Computed densities of states near the Fermi level of crystals of two elements

The table lists the densities of states near the Fermi level of 7 crystals of two elements, calculated with AM05 in Elk 10.4.9. All calculations used structures previously relaxed with PBEsol. The mean atomic mass in the table was obtained directly from the formula and not from the calculations.

| crystal | structure | mean atomic mass (u) | DOS within 0.2 eV of the Fermi level (states/eV per atom) |
|---|---|---|---|
| ZrC | rock salt | 51.6 | 0.155 |
| LaTe | rock salt | 133.3 | 0.700 |
| LiZn | Fd-3m | 36.2 | 0.303 |
| HfCu | CsCl type | 121.0 | 1.466 |
| ZrS | rock salt | 61.6 | 0.624 |
| Ni3Sb | Pmmn | 74.5 | 0.722 |
| LaZn | CsCl type | 102.1 | 1.019 |

Crystals with a higher mean atomic mass mostly showed a higher density of states near the Fermi level as well. One deviation concerned LaTe and LaZn. Although LaTe had the higher mean atomic mass, with 133.3 u against 102.1 u, its density of states near the Fermi level (0.700 states/eV per atom) was lower than that of LaZn (1.019 states/eV per atom). Of the crystals listed, HfCu had the highest density of states near the Fermi level (1.466 states/eV per atom) and ZrC the lowest (0.155 states/eV per atom).